The table below lists the distance to the site's neighbours, gap between filled and empty levels, maximum atomic spin moment and change in volume per atom of 6 point defects in crystals that contain silicon, all calculated at the PBEsol level with the unnamed plane-wave code.

| crystal | crystal structure | defect | mean distance to neighbours (Å) | gap between filled and empty levels (eV) | max. spin moment of an atom (μB) | change in volume (%) |
|---|---|---|---|---|---|---|
| Si3GeO8 | C2 | Ga-doped, cell of 48 atoms | 1.8149 | 0.00 | 0.1 | 1.20 |
| YScSi2O7 | C2 | Ga-doped, cell of 33 atoms | 1.8240 | 0.00 | 0.3 | 2.04 |
| HfSiO4 | I4_1/amd | Ba-doped, cell of 48 atoms | 2.4652 | 0.02 | 0.2 | 4.13 |
| LiSiBO4 | I-4 | Sn-doped, cell of 35 atoms | 2.0577 | 0.10 | 0.1 | 10.92 |
| SiO2 | I-42d | 12.5% Bi | 2.0889 | 0.36 | 0.2 | 6.04 |
| Si2CO6 | C2 | 12.5% Sb | 1.9960 | 0.49 | 0.2 | 5.30 |

Taken as a whole, the table shows the gap between filled and empty levels increasing with the change in volume per atom, albeit not in every case. Compare Sn-doped LiSiBO4 with Si2CO6 with 12.5% Sb. With 10.92 % against 5.30 %, Sn-doped LiSiBO4 has a larger change in volume per atom, yet its gap between filled and empty levels of 0.10 eV is smaller than the 0.49 eV of Si2CO6 with 12.5% Sb.